I used UPET with PET-OMat-S to calculate the Debye temperature and shear modulus for 10 crystals that contain antimony. The table gives the values I obtained.

| crystal | elastic Debye temperature (K) | shear modulus (GPa) |
|---|---|---|
| Mg6AgSb (Amm2) | 202.80 | 10.1 |
| BaCrSb2 (I4/mmm) | 189.36 | 18.6 |
| AlIn6Sb4P3 (R3m) | 222.98 | 22.0 |
| AlGa2InSb4 (Pmm2) | 228.56 | 24.1 |
| Ga2InSb2As (Imm2) | 237.09 | 26.3 |
| Ga6InSb4As3 (R3m) | 245.97 | 26.8 |
| Al4Ga4SbN7 (Cm) | 534.69 | 70.4 |
| FeCo6Sb (P4/mmm) | 402.05 | 71.6 |
| K3Bi2SbO9 (P4/mmm) | 463.83 | 72.2 |
| Zr3TiCo4Sb4 (P-43m) | 394.41 | 77.7 |

As far as I can see, the Debye temperature tends to be higher where the shear modulus is higher, with some exceptions. For Zr3TiCo4Sb4 and Al4Ga4SbN7, the relation is reversed. The shear modulus of Zr3TiCo4Sb4 is higher (77.7 GPa against 70.4 GPa), but its Debye temperature is lower (394.41 K against 534.69 K).

Of all the crystals in the table, Al4Ga4SbN7 has the highest Debye temperature (534.69 K) and BaCrSb2 the lowest (189.36 K). The 4 crystals that contain indium have a mean Debye temperature of 233.65 K, while the others have a mean of 364.52 K.